A table of outward shift of the neighbours and defect formation energy for tin vacancies in crystals that contain tin

Below are 20 tin vacancies in crystals that contain tin. For each one the table gives the outward shift of the neighbours and defect formation energy, as calculated with PBEsol in VASP 6.6.1.

```
crystal     crystal structure                                                      defect  mean outward shift of neighbours (Å)  defect formation energy (eV)
Si5Sn3                   P3m1        Sn vacancy (next to 1 Si and 3 Sn), cell of 31 atoms                                 -0.54                        -0.011
CdSnTeSe                  R3m                                Sn vacancy, cell of 27 atoms                                  0.04                         0.637
Fe3Sn                   Fm-3m                                Sn vacancy, cell of 31 atoms                                 -0.49                         0.769
Si2Sn3                   R-3m                  Sn vacancy (site 3 of 3), cell of 29 atoms                                 -0.57                         1.142
MgSnSb2                   R3m                                Sn vacancy, cell of 27 atoms                                 -0.67                         1.173
Si2Sn                    P3m1                  Sn vacancy (site 1 of 4), cell of 35 atoms                                 -0.80                         2.230
Si4Ge3Sn                   Cm                                Sn vacancy, cell of 31 atoms                                 -0.43                         2.271
Sn3Se4S2                    –  Sn vacancy (next to 1 S and 5 Se), sheet, cell of 26 atoms                                 -0.42                         2.432
Cu2ZnSnS4               I-42m                                Sn vacancy, cell of 31 atoms                                 -0.16                         3.487
Ti5Sn3               P6_3/mcm                                Sn vacancy, cell of 31 atoms                                 -0.06                         3.671
SiGeSnN4                   Pm                  Sn vacancy (site 1 of 2), cell of 27 atoms                                  0.63                         3.761
Zr6AlSn                  Pm-3                                Sn vacancy, cell of 31 atoms                                 -0.02                         4.132
Si4SnC5                  P3m1                                Sn vacancy, cell of 39 atoms                                 -0.03                         4.218
Nb3Sn                   Pm-3n                                Sn vacancy, cell of 31 atoms                                 -0.04                         4.735
Zr2NiPtSn2                R3m                 Sn vacancy (10-fold site), cell of 23 atoms                                  0.01                         4.868
Hf3Sn3N8                 R-3m                  Sn vacancy (6-fold site), cell of 27 atoms                                  0.14                         7.042
Mg2TiSnO6                  R3                                Sn vacancy, cell of 39 atoms                                  0.21                        10.133
SiSn3O8                  Cmmm                  Sn vacancy (site 1 of 2), cell of 23 atoms                                  0.07                        10.783
SrSnO3                   Imma                                Sn vacancy, cell of 29 atoms                                  0.06                        11.205
TiSn3O8                  Cmmm                  Sn vacancy (site 1 of 2), cell of 23 atoms                                  0.17                        11.635
```

A larger outward shift of the neighbours mostly comes with a higher defect formation energy in this table, though not in every case. Counterexample: the Sn vacancy in CdSnTeSe, outward shift of the neighbours 0.04 Å, defect formation energy 0.637 eV, against the Sn vacancy in Sn3Se4S2, outward shift of the neighbours -0.42 Å, defect formation energy 2.432 eV. The outward shift of the neighbours is larger for the Sn vacancy in CdSnTeSe, the defect formation energy lower. On average, the outward shift of the neighbours is 0.13 Å for the 4 crystals that contain oxygen, and -0.21 Å for the others. The table spans outward shift of the neighbours values from -0.80 Å for the Sn vacancy in Si2Sn up to 0.63 Å for the Sn vacancy in SiGeSnN4. Every defect is neutral. The energies count atoms as exchanged with the pure elements.